Using FLEUR and WC, the band gaps were calculated for 9 crystals with the half-Heusler structure that contain silicon, as listed in the table below. The structures used here come from an earlier relaxation with PBEsol. Unlike the other columns, the mean atomic mass is not computed but simply read off from the formula.

\begin{tabular}{lrr}
\hline
crystal & mean atomic mass (u) & band gap (eV) \\
\hline
NbCoSi & 60.0 & 0.844 \\
TiPdSi & 60.8 & 0.818 \\
ZrPdSi & 75.2 & 0.789 \\
HfPdSi & 104.3 & 0.711 \\
VCoSi & 46.0 & 0.544 \\
NiRuSi & 62.6 & 0.000 \\
CoMoSi & 61.0 & 0.000 \\
CoNiSi & 48.6 & 0.000 \\
NiSiGe & 53.1 & 0.000 \\
\hline
\end{tabular}

In the series TiPdSi 0.818 eV, ZrPdSi 0.789 eV, HfPdSi 0.711 eV, only one element changes, moving down its group, and the band gap goes down at every step. Sorting the crystals by band gap does not bring any clear order into the mean atomic mass. Averaged over the 3 crystals that contain nickel, the band gap is 0.000 eV. For the rest it is 0.618 eV.